**Tantalum-doped crystals: calculated distance to the site's neighbours and change in volume per atom**

The table lists distance to the site's neighbours and change in volume per atom for 8 tantalum-doped crystals, all calculated at the HISS level with the unnamed code.

\begin{tabular}{lrrrr}
\hline
crystal & crystal structure & defect & mean distance to neighbours (Å) & change in volume (\%) \\
\hline
YVO4 & I4\_1/a & Ta-doped, cell of 24 atoms & 1.8511 & 1.725 \\
Ba2Nb5O9 & P4/mmm & Ta-doped, cell of 32 atoms & 2.0804 & -0.045 \\
Sc2C & CdI2 type & Ta-doped, cell of 27 atoms & 2.0911 & -2.005 \\
Mg3Nb6O11 & P-3m1 & Ta-doped, cell of 40 atoms & 2.1015 & 0.051 \\
Cu2ZnSnS4 & I-4 & Ta-doped, cell of 32 atoms & 2.3484 & -0.372 \\
Rh3W & P6\_3/mmc & Ta-doped, cell of 24 atoms & 2.7058 & 0.475 \\
AlRu & CsCl type & Ta-doped, cell of 32 atoms & 2.7573 & 1.706 \\
TiCr2 & cubic Laves & Ta-doped, cell of 24 atoms & 2.8421 & 0.456 \\
\hline
\end{tabular}

Plotted against each other, change in volume per atom and distance to the site's neighbours show no clear pattern for these crystals. Between Ta-doped Sc2C (−2.005 %) and Ta-doped YVO4 (1.725 %) lies the whole spread of change in volume per atom in this table.